**Calculated maximum atomic spin moment and gap between filled and empty levels for carbon-doped crystals**

I ran LDA calculations in SIESTA 5.4.2 for 8 carbon-doped crystals and collected their maximum atomic spin moment and gap between filled and empty levels in the table below. The geometries come from an earlier relaxation with r2SCAN.

| crystal | crystal structure | defect | max. spin moment of an atom (μB) | gap between filled and empty levels (eV) |
|---|---|---|---|---|
| Si3Ge3N8 | Pm | C-doped, cell of 28 atoms | 0.56 | 0.378 |
| Mg3N2 | P6_3/mmc | C-doped, cell of 70 atoms | 0.50 | 0.000 |
| LiGe2N3 | Cmc2_1 | C-doped, cell of 36 atoms | 0.59 | 0.359 |
| Al3Ga2InN6 | Cm | C-doped, cell of 36 atoms | 0.49 | 0.064 |
| Cu2ZnSnS4 | I-4 | C-doped, cell of 32 atoms | 0.00 | 0.000 |
| Al4GaInN6 | Cm | C-doped, cell of 48 atoms | 0.51 | 0.149 |
| In2Si2O7 | C2/m | C-doped, cell of 44 atoms | 1.45 | 0.425 |
| SiGe5N8 | Pm | C-doped, cell of 28 atoms | 0.55 | 0.105 |

I see a tendency for the maximum atomic spin moment to follow the gap between filled and empty levels: where the gap between filled and empty levels is larger, the maximum atomic spin moment is mostly larger too. One exception is C-doped Si3Ge3N8: its gap between filled and empty levels is larger than that of C-doped LiGe2N3 (0.378 eV against 0.359 eV), yet its maximum atomic spin moment is smaller (0.56 μB against 0.59 μB).

I split the table into the 3 crystals that contain silicon and the remainder. The mean maximum atomic spin moment is 0.85 μB in the first group and 0.42 μB in the second. C-doped In2Si2O7 has the largest maximum atomic spin moment in the table, at 1.45 μB, and C-doped Cu2ZnSnS4 the smallest maximum atomic spin moment, at 0.00 μB.